Using SIESTA with PBE, the lattice parameter b and formation energy were calculated for 9 crystals of space group P2_1/m that contain nickel, and the table below presents them side by side. The mean atomic mass given in the table is not a result of the calculations but follows directly from the chemical formula.

| crystal | b (Å) | mean atomic mass (u) | formation energy (eV/atom) |
|---|---|---|---|
| NiMoSiGe | 3.35 | 63.8 | -0.203 |
| NiPtSiGe | 3.58 | 88.6 | -0.432 |
| NiIrSiGe | 3.53 | 87.9 | -0.436 |
| NiPdSi2 | 3.40 | 55.3 | -0.475 |
| NiRuSiGe | 3.08 | 65.1 | -0.363 |
| Ni2SiGe | 3.41 | 54.5 | -0.371 |
| Ni4Si3Ge | 3.39 | 49.0 | -0.424 |
| BaNiPdAs2 | 4.32 | 90.5 | -0.704 |
| Al3CoNi2 | 4.07 | 42.9 | -0.622 |

The two ends of the table in lattice parameter b are BaNiPdAs2, with 4.32 Å, and NiRuSiGe, with 3.08 Å, the former having the largest lattice parameter b and the latter the smallest lattice parameter b. If we order the crystals by formation energy, we see that those with a higher formation energy mostly have a smaller lattice parameter b, though not in every case. A counterexample is provided by NiPtSiGe, whose formation energy of -0.432 eV/atom is higher than the -0.475 eV/atom of NiPdSi2, while its lattice parameter b (3.58 Å) is nevertheless larger than the 3.40 Å of NiPdSi2.